The table below lists the ionisation energy and band gap of 12 films that contain selenium, all of which were calculated with LDA in CP2K. Before these calculations, the crystal structures had been relaxed with PBE.

| crystal | crystal structure | film | ionisation energy (eV) | band gap (eV) |
|---|---|---|---|---|
| CdPbTeSe(11-20) | R3m | 8.7 Å | 5.30 | 1.5 |
| GaCuSeS(010) | Cc | 7.8 Å | 5.39 | 1.1 |
| Ga2SeS2(100) | Imm2 | 7.5 Å | 6.10 | 2.0 |
| Sn4PbSe5(100) | I4/mmm | 8.6 Å | 4.86 | 0.8 |
| Sn2TeSe(11-20) | R-3m | 4.4 Å | 5.09 | 1.0 |
| Cd3TeSe2(11-20) | P3m1 | 4.5 Å | 5.83 | 1.9 |
| ZnCdSeS(11-20) | P3m1 | 8.2 Å | 5.99 | 1.7 |
| Zn2Hg2TeSe2S(11-20) | R3m | 8.6 Å | 5.63 | 1.0 |
| GaInTeSe(100) | C2 | 8.4 Å | 5.10 | 0.9 |
| Pb2SeS(110) | P4mm | 9.2 Å | 4.92 | 0.8 |
| Na3AsSe4(100) | P-42_1c | 18.6 Å | 5.57 | 0.5 |
| BiSb3Te4Se2(010) | Cm | 4.2 Å | 5.26 | 1.5 |

As the ionisation energy becomes higher, the band gap generally becomes larger as well, though a few crystals may depart from this pattern. Against this trend, Na3AsSe4(100) combines a higher ionisation energy than Sn2TeSe(11-20) (5.57 eV versus 5.09 eV) with a band gap that is smaller (0.5 eV versus 1.0 eV). If we group together the 3 crystals that contain lead, their mean ionisation energy comes to 5.03 eV, while the other crystals average 5.55 eV. The highest ionisation energy in the table belongs to Ga2SeS2(100) (6.10 eV), and the lowest to Sn4PbSe5(100) (4.86 eV).